Single layers: calculated ionisation energy and net spin moment per atom

The table below lists the ionisation energy and net spin moment per atom of 7 single layers, which I calculated with PBEsol in VASP. I did not relax the structures in this step. They had been relaxed with PBE beforehand.

| crystal | ionisation energy (eV) | net moment per atom (μB) |
|---|---|---|
| MnPS3 | 5.3 | 1.00 |
| CrCoS2Br2 | 5.7 | 0.50 |
| Cr3CoS4Br4 | 5.8 | 0.75 |
| CrSBr | 5.8 | 1.00 |
| MnZnCl4 | 6.4 | 0.83 |
| MgMnZn2Cl8 | 6.4 | 0.42 |
| MnPO3 | 6.8 | 1.00 |

Comparing net spin moment per atom with ionisation energy across these crystals gives no recognisable trend.